# Crystals of space group P-4m2 that contain antimony, Poisson's ratio, lattice parameter a, estimated Vickers hardness and density

We calculated Poisson's ratio, lattice parameter a, estimated Vickers hardness and density for 7 crystals of space group P-4m2 that contain antimony with MACE-MPA-0, running MACE. The values follow.

| crystal | Poisson's ratio | a (Å) | estimated Vickers hardness (GPa) | density (g/cm³) |
|---|---|---|---|---|
| Al2Ga2Sb3As | 0.2885 | 4.30 | 4.0 | 4.7 |
| Al2Ga2Sb3P | 0.2906 | 4.23 | 4.3 | 4.5 |
| Al2SbP | 0.2937 | 4.11 | 5.2 | 3.5 |
| AlGaInSb3 | 0.2957 | 4.47 | 3.4 | 5.0 |
| InAlSb2 | 0.3084 | 4.53 | 3.1 | 4.9 |
| In4SbAsP2 | 0.3266 | 4.37 | 3.2 | 5.0 |
| AlIn2BSb4 | 0.3341 | 4.30 | 2.8 | 5.3 |

Poisson's ratio ranges from 0.2885 for Al2Ga2Sb3As to 0.3341 for AlIn2BSb4. Broadly, estimated Vickers hardness falls as Poisson's ratio rises. The tendency fails for Al2SbP and Al2Ga2Sb3As: Poisson's ratio 0.2937 against 0.2885, estimated Vickers hardness 5.2 GPa against 4.0 GPa. The crystal with the higher Poisson's ratio, Al2SbP, has the higher estimated Vickers hardness. Averaged over the 4 crystals that contain indium, the Poisson's ratio is 0.3162, against 0.2909 for the rest.